Crystals of four elements: density of states near the Fermi level, density and volume per atom

Here are density of states near the Fermi level, density and volume per atom for 8 crystals of four elements. None of these are measured. They were calculated with HSEsol in the unnamed plane-wave code. Note on the mass column: it is taken from the formula, not from the calculations. These results say nothing about whether each crystal can be made. Some of them exist only on paper.

```
crystal             DOS within 0.2 eV of the Fermi level (states/eV per atom)  mean atomic mass (u)  density (g/cm³)  volume per atom (Å³)
TaW2CN2 (Cm)                                                              0.3                    98            16.03                10.161
HfTa2NbN4 (Pmm2)                                                          0.3                    86            13.30                10.760
NbW2CN2 (Cm)                                                              0.3                    83            13.65                10.149
Ta2NbVN4 (Pmm2)                                                           0.0                    70            11.70                 9.968
Ti2TaSi4Ge2 (C222)                                                        0.2                    59             6.89                14.313
Zr2Nb2CN3 (P4mm)                                                          0.3                    53             7.84                11.184
Nb4VC2N3 (P-6m2)                                                          0.4                    49             7.87                10.306
Al3CoNiCu (Amm2)                                                          0.3                    44             6.00                12.097
```

Ti2TaSi4Ge2 has the largest volume per atom, at 14.313 Å³. Ta2NbVN4 has the smallest, at 9.968 Å³. As a rule, a higher density comes with a smaller volume per atom. The rule is not strict. TaW2CN2 and Ta2NbVN4 are one exception. The density of TaW2CN2 is higher (16.03 g/cm³ against 11.70 g/cm³). But its volume per atom is larger (10.161 Å³ against 9.968 Å³). Compare TaW2CN2 and Ta2NbVN4. The atoms of TaW2CN2 need more room, but they average 98 u, while those of Ta2NbVN4 average 70 u. Density equals mean atomic mass over volume per atom. So the heavier atoms make TaW2CN2 the denser crystal. The mean volume per atom is 10.473 Å³ for the 5 crystals that contain niobium, and 12.190 Å³ for the others.